# Crystals of four elements: minimum direct gaps

For 10 crystals of four elements, the minimum direct gaps given below were calculated with HSEsol, using VASP. Structural relaxation preceded these calculations and was performed with r2SCAN. The mean atomic mass is determined by the formula and requires no calculation.

| crystal | structure | mean atomic mass (u) | minimum direct gap (eV) |
|---|---|---|---|
| ZrPtSn2Se8 | C2/m | 96.29 | 0.69 |
| Cd7Te5SeS | Cm | 109.71 | 1.17 |
| YSc3In4N8 | P3m1 | 49.69 | 1.88 |
| La2ScBiO6 | Fm-3m | 62.77 | 1.93 |
| Y3Sc2In3N8 | Cm | 50.82 | 2.21 |
| YScInN3 | Pm | 48.45 | 2.33 |
| ScNbPb2O6 | Pmm2 | 64.83 | 3.47 |
| ZrHf2TiO8 | Pmm2 | 52.01 | 4.42 |
| Sc2GeSnO7 | Cm | 35.75 | 5.35 |
| Y2SiGeO7 | Cm | 35.50 | 6.16 |

The mean atomic mass tends to fall as the minimum direct gap rises across the table. ScNbPb2O6 departs from this tendency: its minimum direct gap is larger than that of YSc3In4N8 (3.47 eV against 1.88 eV), yet its mean atomic mass is higher (64.83 u against 49.69 u). Another exception concerns ZrHf2TiO8 and YScInN3. The minimum direct gap of ZrHf2TiO8, 4.42 eV, is larger than that of YScInN3, 2.33 eV, yet the mean atomic mass of ZrHf2TiO8, 52.01 u, is higher than that of YScInN3, 48.45 u. Y2SiGeO7 has the largest minimum direct gap in the table, 6.16 eV. The smallest value, 0.69 eV, belongs to ZrPtSn2Se8. For the 5 crystals that contain oxygen, the minimum direct gap averages 4.27 eV. The remaining crystals average 1.66 eV. It cannot be inferred from these calculations that all of the crystals are obtainable in practice, and some have so far been proposed only theoretically.